### Formation energy and maximum atomic spin moment of crystals that contain cobalt

Here we look at 6 crystals that contain cobalt. For each one, the table gives the formation energy and maximum atomic spin moment, calculated with RPBE using the unnamed plane-wave code.

```
crystal      structure  formation energy (eV/atom)  max. spin moment of an atom (μB)
CoMo              R-3m                       0.273                               0.9
CoMo         CsCl type                       0.255                               1.6
CoMo            P4/mmm                       0.133                               1.9
Li2Co3Ni3C2      P-4m2                      -0.022                               0.5
TiAlCo2         P4/mmm                      -0.518                               0.7
Ba2CoMoO6        Fm-3m                      -2.026                               2.6
```

The formation energy and the maximum atomic spin moment show no clear connection in these results. Among these crystals, the formation energy is highest for CoMo (R-3m), where it reaches 0.273 eV/atom. It is lowest for Ba2CoMoO6, at -2.026 eV/atom.